# Density, volume per atom and formation energy across crystals that contain cadmium

Here we have 14 crystals that contain cadmium, and the table gives their density, volume per atom and formation energy as we calculate them with rev-vdW-DF2 in VASP 6.6.1. The formula alone fixes the mean atomic mass, so that column needs no calculation.

| crystal | structure | mean atomic mass (u) | density (g/cm³) | volume per atom (Å³) | formation energy (eV/atom) |
|---|---|---|---|---|---|
| InCd | WC type | 113.6 | 7.6 | 24.9 | 0.0461 |
| Cd2PI | P3m1 | 95.7 | 5.0 | 31.9 | -0.2963 |
| Cd2TeSe | P4mm | 107.8 | 7.0 | 25.7 | -0.3486 |
| CdSnS2 | P4mm | 73.8 | 5.0 | 24.4 | -0.3702 |
| CdPbS2 | Cm | 95.9 | 6.7 | 23.8 | -0.4967 |
| Cd2SeS | P4/nmm | 84.0 | 6.4 | 21.8 | -0.5483 |
| CdCu2Ge3O6 | P4mm | 46.1 | 5.6 | 13.7 | -0.8887 |
| CdCuSnO3 | P4mm | 57.1 | 7.0 | 13.5 | -0.9303 |
| CdCu2Pb3O6 | P4mm | 79.8 | 8.4 | 15.8 | -0.9442 |
| CdCu2Sn3O6 | P4mm | 57.6 | 6.4 | 15.1 | -1.0321 |
| Cd2CuSn3O6 | P4mm | 61.7 | 6.2 | 16.6 | -1.0338 |
| CdNiGe2O4 | Cm | 47.5 | 6.4 | 12.4 | -1.0507 |
| MgCdSn2O4 | Pm | 54.8 | 5.4 | 16.8 | -1.5992 |
| Mg2CdCuO4 | P4mm | 36.1 | 5.4 | 11.2 | -1.6115 |

Cd2PI has the largest volume per atom in the table, 31.9 Å³, and Mg2CdCuO4 has the smallest, 11.2 Å³. Volume per atom and mean atomic mass tend to move together here: a larger volume per atom usually comes with a higher mean atomic mass. Cd2PI breaks this: its volume per atom is 31.9 Å³ against 24.9 Å³ for InCd, so it has the larger volume per atom, yet its mean atomic mass of 95.7 u is lower than the 113.6 u of InCd. Another pair that doesn't fit is CdSnS2 and Cd2SeS. If you put their numbers side by side, the volume per atom is 24.4 Å³ for CdSnS2 and 21.8 Å³ for Cd2SeS, so CdSnS2 has the larger volume per atom. The mean atomic mass, though, is 73.8 u for CdSnS2 and 84.0 u for Cd2SeS, which makes it lower for CdSnS2.

Whether all of these crystals can be made is something these calculations do not show. A few exist only on paper.